Point defects in crystals that contain tin: change in volume per atom and density of states near the Fermi level

The change in volume per atom and density of states near the Fermi level of 9 point defects in crystals that contain tin were calculated with HSE06, using the unnamed code, and are given in the table.

```
crystal     crystal structure                      defect  change in volume (%)  DOS within 0.4 eV of the Fermi level (states/eV per atom)
Ba5Ga5Sn                P-6m2  As-doped, cell of 44 atoms                 -1.15                                                       0.24
CoSn2                  I4/mcm  Sb-doped, cell of 24 atoms                  0.06                                                       0.34
Ir5Sn7                   I4mm  Co-doped, cell of 36 atoms                 -0.97                                                       0.28
CuSn2Sb3                   Cc  Ga-doped, cell of 36 atoms                 -1.37                                                       0.15
Pd5SnP                 P4/mmm  In-doped, cell of 28 atoms                 -0.14                                                       0.28
V3Sn                    Pm-3n                    16.7% Mo                  1.55                                                       0.70
AuSn                NiAs type                       25% Y                  1.95                                                       0.36
CuSn                NiAs type  Pt-doped, cell of 32 atoms                  0.42                                                       0.27
NiCuPd4Sn2               Pmmm                      25% Pt                  0.10                                                       0.28
```

Crystals with a larger change in volume per atom mostly have a higher density of states near the Fermi level, with some exceptions. Compare Pt-doped CuSn and Sb-doped CoSn2. Pt-doped CuSn has a larger change in volume per atom (0.42 % vs 0.06 %), but its density of states near the Fermi level is lower: 0.27 states/eV per atom vs 0.34 states/eV per atom. The largest change in volume per atom belongs to AuSn with 25% Y (1.95 %), the smallest change in volume per atom to Ga-doped CuSn2Sb3 (-1.37 %).